### Density, mean nearest-neighbour distance and band gap of crystals that contain chlorine

For 8 crystals that contain chlorine, the table reports density, mean nearest-neighbour distance and band gap as obtained from calculations with WC. These calculations were carried out in GPAW. Unlike the other columns, the mean atomic mass comes from the formula alone. The band gaps reported here come from WC. They are usually smaller than measured values.

```
crystal             density (g/cm³)  mean atomic mass (u)  mean nearest-neighbour distance (Å)  band gap (eV)
LiCl (NiAs type)                2.0                    21                                 2.60          5.053
LiCl (rock salt)                2.1                    21                                 2.54          6.304
CaCl2 (rutile)                  2.2                    37                                 2.72          5.268
CaCl2 (fluorite)                2.5                    37                                 2.87          4.739
SrCl2 (Pnnm)                    2.7                    53                                 2.88          5.345
Cs2NaLaCl6 (Fm-3m)              3.2                    64                                 2.96          4.927
AgCl (rock salt)                5.9                    72                                 2.73          0.690
AgCl (CsCl type)                6.4                    72                                 2.89          0.427
```

In most cases, a larger band gap goes with a lower mean atomic mass. A counterexample is found in SrCl2 and LiCl (NiAs type). With 5.345 eV against 5.053 eV, SrCl2 has the larger band gap. With 53 u against 21 u, its mean atomic mass is still higher than that of LiCl (NiAs type).